For 9 films with (100) faces, the table lists work function, mean nearest-neighbour distance and density of states near the Fermi level. These are calculated values, obtained with PBE in GPAW 26.7.0.

| crystal | crystal structure | film | work function (eV) | mean nearest-neighbour distance (Å) | DOS within 0.2 eV of the Fermi level (states/eV per atom) |
|---|---|---|---|---|---|
| TiTaSi2(100) | – | 7 Å, Ta at the surface | 4.00 | 2.644 | 0.69 |
| WMoC2(100) | Imm2 | 5.8 Å | 4.44 | 2.095 | 0.58 |
| Li5Al9Pb6(100) | – | 10 Å, Pb at the surface | 3.72 | 2.768 | 0.39 |
| WMoSi4(100) | – | 8 Å, Si at the surface | 4.48 | 2.553 | 0.56 |
| TiPdSi2(100) | Pmn2_1 | 5.9 Å | 4.58 | 2.509 | 0.68 |
| FeW2B2(100) | Immm | 7.9 Å | 4.77 | 2.079 | 0.56 |
| NiPtGe(100) | I-4m2 | 7.7 Å | 4.82 | 2.418 | 0.73 |
| SrSc2HfGe2(100) | I4mm | 8.5 Å | 2.60 | 2.821 | 1.11 |
| Na2Mn3Al5Ge5(100) | – | 10 Å, Na at the surface | 2.22 | 2.587 | 0.50 |

The work function ranges from 2.22 eV for Na2Mn3Al5Ge5(100) up to 4.82 eV for NiPtGe(100). The table suggests that the work function tends to be smaller in crystals whose mean nearest-neighbour distance is larger, at least as a rule. Take Li5Al9Pb6(100) and Na2Mn3Al5Ge5(100), which do not fit: the mean nearest-neighbour distance of Li5Al9Pb6(100) is larger (2.768 Å, against 2.587 Å for Na2Mn3Al5Ge5(100)), whilst its work function is larger (3.72 eV, against 2.22 eV).